The table lists lattice parameter b and lattice parameter a for 10 crystals of space group P2 that contain oxygen. I calculated all values with PET-OMAD-S in UPET.

| crystal | b (Å) | a (Å) |
|---|---|---|
| HfNbSi2O8 | 5.3311 | 5.164 |
| HfSi2SnO8 | 5.3547 | 5.284 |
| Zr2HfTiO8 | 5.5558 | 5.547 |
| LaYTa2O8 | 5.6835 | 5.203 |
| HfSn3O8 | 5.7214 | 4.806 |
| ZnCuW2O8 | 5.7339 | 4.632 |
| TaNbIn2O8 | 5.8000 | 4.847 |
| CdCuW2O8 | 5.8715 | 4.804 |
| TiSiGeO6 | 5.9267 | 5.282 |
| HfSiSnO6 | 6.2937 | 5.587 |

The lattice parameter b does not track the lattice parameter a here, as far as I can see.